Exercise: elastic constant C13, minimum optical phonon frequency and elastic constant C11 across crystals of three elements

The table below lists the calculated elastic constant C13, minimum optical phonon frequency and elastic constant C11 of 16 crystals of three elements, obtained with SevenNet-0 in SevenNet 0.13.0. The mean atomic mass is not a calculated result: it follows directly from the formula.

```json
[
  {"crystal": "CaLaBi", "structure": "I4/mmm", "mean atomic mass (u)": 129, "C13 (GPa)": 26.4, "min. optical phonon at Γ (cm⁻¹)": 44, "C11 (GPa)": 40.2},
  {"crystal": "LaAuSi", "structure": "I4_1md", "mean atomic mass (u)": 121, "C13 (GPa)": 79.2, "min. optical phonon at Γ (cm⁻¹)": 49, "C11 (GPa)": 113.2},
  {"crystal": "TaCo2Ru", "structure": "P4/mmm", "mean atomic mass (u)": 100, "C13 (GPa)": 190.7, "min. optical phonon at Γ (cm⁻¹)": 74, "C11 (GPa)": 307.6},
  {"crystal": "TaNbC", "structure": "R3m", "mean atomic mass (u)": 95, "C13 (GPa)": 188.0, "min. optical phonon at Γ (cm⁻¹)": 139, "C11 (GPa)": 332.3},
  {"crystal": "Mn2ZnAu", "structure": "P4/mmm", "mean atomic mass (u)": 93, "C13 (GPa)": 87.1, "min. optical phonon at Γ (cm⁻¹)": 101, "C11 (GPa)": 83.6},
  {"crystal": "CoRe2B2", "structure": "P4/mbm", "mean atomic mass (u)": 91, "C13 (GPa)": 249.4, "min. optical phonon at Γ (cm⁻¹)": 13, "C11 (GPa)": 352.4},
  {"crystal": "CaPbS2", "structure": "R-3m", "mean atomic mass (u)": 78, "C13 (GPa)": 40.4, "min. optical phonon at Γ (cm⁻¹)": 60, "C11 (GPa)": 87.2},
  {"crystal": "Al2CuIr", "structure": "P3m1", "mean atomic mass (u)": 77, "C13 (GPa)": 109.9, "min. optical phonon at Γ (cm⁻¹)": 88, "C11 (GPa)": 141.9},
  {"crystal": "PtIrO4", "structure": "P-42_1m", "mean atomic mass (u)": 75, "C13 (GPa)": 220.6, "min. optical phonon at Γ (cm⁻¹)": 100, "C11 (GPa)": 244.6},
  {"crystal": "NbVZn6", "structure": "P4/mmm", "mean atomic mass (u)": 67, "C13 (GPa)": 98.5, "min. optical phonon at Γ (cm⁻¹)": 93, "C11 (GPa)": 150.9},
  {"crystal": "B6Sb5As", "structure": "P3m1", "mean atomic mass (u)": 62, "C13 (GPa)": 79.4, "min. optical phonon at Γ (cm⁻¹)": 43, "C11 (GPa)": 187.0},
  {"crystal": "V4CoRu", "structure": "P4/mmm", "mean atomic mass (u)": 61, "C13 (GPa)": 133.8, "min. optical phonon at Γ (cm⁻¹)": 27, "C11 (GPa)": 162.1},
  {"crystal": "TiAl2Ag", "structure": "I-4m2", "mean atomic mass (u)": 52, "C13 (GPa)": 65.5, "min. optical phonon at Γ (cm⁻¹)": 111, "C11 (GPa)": 112.7},
  {"crystal": "GaCuO2", "structure": "R3m", "mean atomic mass (u)": 41, "C13 (GPa)": 77.8, "min. optical phonon at Γ (cm⁻¹)": 66, "C11 (GPa)": 150.9},
  {"crystal": "ZnSiO3", "structure": "R32", "mean atomic mass (u)": 28, "C13 (GPa)": 92.1, "min. optical phonon at Γ (cm⁻¹)": 73, "C11 (GPa)": 306.0},
  {"crystal": "MnSiO3", "structure": "R-3", "mean atomic mass (u)": 26, "C13 (GPa)": 90.3, "min. optical phonon at Γ (cm⁻¹)": 140, "C11 (GPa)": 363.9}
]
```

Next, set elastic constant C13 against elastic constant C11. On the whole, the crystals with a higher elastic constant C13 are those with a higher elastic constant C11. PtIrO4 runs against this trend. Its elastic constant C13 is higher than that of MnSiO3 (220.6 GPa against 90.3 GPa), yet its elastic constant C11 is lower (244.6 GPa against 363.9 GPa). Averaged over the 3 crystals that contain cobalt, the elastic constant C11 comes to 274.0 GPa, compared with 178.0 GPa for the rest.